Elastic constant C12, formation energy and Poisson's ratio in crystals of space group R3m that contain silicon

The table lists the elastic constant C12, formation energy and Poisson's ratio of 14 crystals of space group R3m that contain silicon, calculated with PET-OMat-S in UPET.

| crystal | C12 (GPa) | formation energy (eV/atom) | Poisson's ratio |
|---|---|---|---|
| CdSiAs2 | 50 | 0.0411 | 0.37 |
| Si8GeC | 53 | 0.1942 | 0.24 |
| ZnSiAsP | 66 | −0.0966 | 0.33 |
| Ti2Si3C5 | 91 | −0.1559 | 0.29 |
| Si4GeC5 | 95 | −0.1270 | 0.16 |
| TiSiC2 | 99 | −0.0738 | 0.33 |
| VSi4C5 | 108 | −0.1254 | 0.24 |
| HfCrSiC | 109 | −0.3156 | 0.36 |
| Co2NiRuSi8 | 112 | −0.3882 | 0.36 |
| V2NiPdSi2 | 114 | −0.0372 | 0.44 |
| V2CoNiSi2 | 120 | −0.4738 | 0.28 |
| ZrMoSiC | 124 | −0.3850 | 0.41 |
| HfMoSiC | 127 | −0.3901 | 0.39 |
| HfWSiC | 139 | −0.3034 | 0.41 |

In general, the elastic constant C12 decreases as the formation energy increases, though not in every case. The trend does not always hold. V2NiPdSi2 has a higher formation energy than Ti2Si3C5 (−0.0372 eV/atom against −0.1559 eV/atom), yet its elastic constant C12 is higher: 114 GPa compared with 91 GPa. HfWSiC and Co2NiRuSi8 also run against the trend. The formation energy of HfWSiC is higher (−0.3034 eV/atom against −0.3882 eV/atom), but the elastic constant C12 of HfWSiC, 139 GPa, is higher than the 112 GPa found for Co2NiRuSi8. No crystal in the table exceeds the elastic constant C12 of HfWSiC, 139 GPa, and none falls below that of CdSiAs2, 50 GPa. The series HfCrSiC 109 GPa, HfMoSiC 127 GPa, HfWSiC 139 GPa replaces one element by the one below it in its group, and the elastic constant C12 increases every time.